Calculated elastic constant C11, elastic constant C44, volume per atom and formation energy: crystals that contain rhenium

Here 16 crystals that contain rhenium are listed with elastic constant C11, elastic constant C44, volume per atom and formation energy. These values were calculated in SevenNet with SevenNet-l3i5.

| crystal | C11 (GPa) | C44 (GPa) | volume per atom (Å³) | formation energy (eV/atom) |
|---|---|---|---|---|
| Re2W3 (R-3m) | 527.7 | 80.76 | 15.709 | 0.04 |
| PdIrRe6 (P-6m2) | 491.2 | 74.47 | 14.944 | -0.15 |
| Fe2Re (P6_3/mmc) | 456.2 | 106.86 | 11.761 | -0.10 |
| AgRe4 (I4/mmm) | 395.1 | 57.11 | 15.747 | 0.25 |
| AlCoNiRe (P4mm) | 365.1 | 107.77 | 12.385 | -0.18 |
| Al2Re (CdI2 type) | 317.9 | 42.00 | 14.080 | -0.29 |
| ZnAlRe2 (P4/mmm) | 288.1 | 25.58 | 14.674 | 0.13 |
| Hf2VRe3 (P6_3/mmc) | 260.2 | 3.04 | 17.168 | -0.42 |
| ReMoP2 (P-3m1) | 235.8 | 153.48 | 14.439 | -0.42 |
| Co2ReGe (Heusler) | 224.7 | 59.96 | 12.568 | 0.12 |
| ZnRePb2O6 (Fm-3m) | 161.8 | 47.18 | 13.139 | -1.30 |
| LiRePb2O6 (Fm-3m) | 94.4 | 36.94 | 12.939 | -1.46 |
| Re3MoTe4S4 (R3m) | 72.7 | 14.52 | 22.390 | -0.47 |
| LiDy4Cd2Re (R-3m) | 71.2 | 10.59 | 24.587 | -0.08 |
| NaReO4 (I4_1/a) | 43.3 | 9.59 | 14.898 | -1.81 |
| AgReO4 (I4_1/a) | 35.1 | 2.98 | 15.149 | -1.25 |

Crystals with a higher elastic constant C44 mostly have a higher elastic constant C11 as well. The rule has exceptions. One exception is ReMoP2. Its elastic constant C44 of 153.48 GPa exceeds the 57.11 GPa of AgRe4. Its elastic constant C11, 235.8 GPa, is nevertheless lower than the 395.1 GPa of AgRe4. The elastic constant C44 ranges from 2.98 GPa for AgReO4 to 153.48 GPa for ReMoP2.

Not every crystal listed here is known to be makeable. Some exist only as calculated structures.